Calculated distance to the site's neighbours, density of states near the Fermi level and change in volume per atom, point defects in crystals that contain copper

Runs in VASP 6.6.1 with PBEsol gave the distance to the site's neighbours, density of states near the Fermi level and change in volume per atom of the 17 point defects in crystals that contain copper listed in the table.

```json
[
  {"crystal": "Al4CuRh", "crystal structure": "I422", "defect": "Li-doped, cell of 24 atoms", "mean distance to neighbours (Å)": 2.58, "DOS within 0.4 eV of the Fermi level (states/eV per atom)": 0.41, "change in volume (%)": 0.294},
  {"crystal": "Co2Cu", "crystal structure": "P-3m1", "defect": "12.5% Fe", "mean distance to neighbours (Å)": 2.51, "DOS within 0.4 eV of the Fermi level (states/eV per atom)": 0.89, "change in volume (%)": 0.495},
  {"crystal": "Ga2Cu", "crystal structure": "P4/mmm", "defect": "Zn-doped, cell of 24 atoms", "mean distance to neighbours (Å)": 2.69, "DOS within 0.4 eV of the Fermi level (states/eV per atom)": 0.27, "change in volume (%)": 1.547},
  {"crystal": "SrCu2Sb2", "crystal structure": "P4/nmm", "defect": "25% Cd", "mean distance to neighbours (Å)": 2.65, "DOS within 0.4 eV of the Fermi level (states/eV per atom)": 0.41, "change in volume (%)": 0.026},
  {"crystal": "CoCu2", "crystal structure": "fluorite", "defect": "25% Ru", "mean distance to neighbours (Å)": 2.44, "DOS within 0.4 eV of the Fermi level (states/eV per atom)": 1.23, "change in volume (%)": 3.160},
  {"crystal": "LaCu5", "crystal structure": "P6/mmm", "defect": "16.7% Hf", "mean distance to neighbours (Å)": 3.05, "DOS within 0.4 eV of the Fermi level (states/eV per atom)": 0.59, "change in volume (%)": -2.296},
  {"crystal": "CoCu", "crystal structure": "R-3m", "defect": "12.5% Al", "mean distance to neighbours (Å)": 2.51, "DOS within 0.4 eV of the Fermi level (states/eV per atom)": 0.92, "change in volume (%)": 1.473},
  {"crystal": "Ti2ZnCuSi4", "crystal structure": "P-4m2", "defect": "12.5% Ta", "mean distance to neighbours (Å)": 2.75, "DOS within 0.4 eV of the Fermi level (states/eV per atom)": 0.23, "change in volume (%)": 0.403},
  {"crystal": "Li6AlCu", "crystal structure": "P-6m2", "defect": "5.56% Ag", "mean distance to neighbours (Å)": 2.77, "DOS within 0.4 eV of the Fermi level (states/eV per atom)": 0.37, "change in volume (%)": -1.800},
  {"crystal": "MgAl2Cu", "crystal structure": "Cmcm", "defect": "12.5% Li", "mean distance to neighbours (Å)": 2.64, "DOS within 0.4 eV of the Fermi level (states/eV per atom)": 0.28, "change in volume (%)": 0.888},
  {"crystal": "Al2Cu", "crystal structure": "P2/m", "defect": "Zn-doped, cell of 36 atoms", "mean distance to neighbours (Å)": 2.70, "DOS within 0.4 eV of the Fermi level (states/eV per atom)": 0.32, "change in volume (%)": -0.402},
  {"crystal": "Al4CuPt", "crystal structure": "P4/mmm", "defect": "Ag-doped, cell of 24 atoms", "mean distance to neighbours (Å)": 2.62, "DOS within 0.4 eV of the Fermi level (states/eV per atom)": 0.35, "change in volume (%)": 1.884},
  {"crystal": "Nb2AlCu", "crystal structure": "Pmmm", "defect": "12.5% Ga, −0.5% biaxial strain in the (001) plane", "mean distance to neighbours (Å)": 2.80, "DOS within 0.4 eV of the Fermi level (states/eV per atom)": 0.65, "change in volume (%)": 0.074},
  {"crystal": "Co2CuS4", "crystal structure": "spinel", "defect": "Ga-doped, cell of 28 atoms", "mean distance to neighbours (Å)": 2.29, "DOS within 0.4 eV of the Fermi level (states/eV per atom)": 0.34, "change in volume (%)": 1.692},
  {"crystal": "CuAu3", "crystal structure": "Cu3Au type", "defect": "Li-doped, cell of 32 atoms", "mean distance to neighbours (Å)": 2.81, "DOS within 0.4 eV of the Fermi level (states/eV per atom)": 0.30, "change in volume (%)": 0.090},
  {"crystal": "AlCu", "crystal structure": "C2/m", "defect": "6.67% Zn", "mean distance to neighbours (Å)": 2.61, "DOS within 0.4 eV of the Fermi level (states/eV per atom)": 0.22, "change in volume (%)": 0.905},
  {"crystal": "CuAuSn2", "crystal structure": "R3", "defect": "Zn-doped, cell of 24 atoms", "mean distance to neighbours (Å)": 2.74, "DOS within 0.4 eV of the Fermi level (states/eV per atom)": 0.35, "change in volume (%)": -0.575}
]
```

- CoCu2 with 25% Ru came out with the largest change in volume per atom (3.160 %), while LaCu5 with 16.7% Hf had the smallest change in volume per atom (-2.296 %).
- A larger distance to the site's neighbours tended to go with a smaller change in volume per atom in this table.
- Against this tendency, the change in volume per atom of Zn-doped Ga2Cu (1.547 %) was larger than that of Li-doped Al4CuRh (0.294 %), even though Zn-doped Ga2Cu had the larger distance to the site's neighbours (2.69 Å against 2.58 Å).